Using r2SCAN in VASP, we calculated the effective hole mass and density of 17 crystals that contain oxygen, and the results are listed below. Unlike the other columns, the mean atomic mass comes straight from the formula rather than from the calculations.

| crystal | structure | hole mass (mₑ) | density (g/cm³) | mean atomic mass (u) |
|---|---|---|---|---|
| LaAg2BiSe2O2 | P4mm | 0.70 | 7.980 | 94.20 |
| CsAgO | Cmcm | 0.72 | 4.728 | 85.59 |
| ZrHfPb2O6 | P4mm | 0.60 | 9.004 | 78.01 |
| BaZrHfPbO6 | I-4 | 1.18 | 8.236 | 71.02 |
| KLaHf2O6 | I-42m | 1.31 | 7.756 | 63.10 |
| LaAl2BiO6 | Imm2 | 1.40 | 7.540 | 49.78 |
| Hf2SiGeO8 | Cmm2 | 2.03 | 7.785 | 48.81 |
| BaSrTiSnO6 | Pmmm | 1.20 | 6.186 | 48.75 |
| TiCd2SnO6 | R3 | 1.35 | 6.468 | 48.74 |
| ScTaGe2O6 | Amm2 | 0.85 | 5.770 | 46.72 |
| YZrNO2 | Pmma | 0.52 | 5.385 | 45.23 |
| MgZn5Cd2O8 | Pm | 0.56 | 5.672 | 44.00 |
| ZnGeO2 | R-3m | 0.67 | 6.170 | 42.50 |
| Ba3Si6N2O12 | P-3 | 1.92 | 4.184 | 34.80 |
| AlGaO3 | R-3c | 0.86 | 5.223 | 28.94 |
| Si3Ge2O10 | Imm2 | 2.11 | 1.907 | 25.97 |
| Li7Mn4RhO12 | C2 | 3.41 | 4.502 | 23.47 |

A higher mean atomic mass mostly comes with a higher density in this table, though not in every case. Exceptions exist. Take CsAgO: its mean atomic mass, 85.59 u, is higher than that of TiCd2SnO6, 48.74 u. Yet its density, 4.728 g/cm³, is lower than that of TiCd2SnO6, 6.468 g/cm³.

Comparing CsAgO and TiCd2SnO6, CsAgO has heavier atoms but still ends up less dense. The roomier packing of CsAgO (30.061 Å³ per atom, versus 12.513 Å³) is what does it, since density is mean atomic mass divided by volume per atom. At the top end of the density range sits ZrHfPb2O6 with 9.004 g/cm³, and at the bottom end sits Si3Ge2O10 with 1.907 g/cm³. Of the crystals listed, 4 contain hafnium. Their mean density is 8.195 g/cm³, while the others have a mean of 5.517 g/cm³.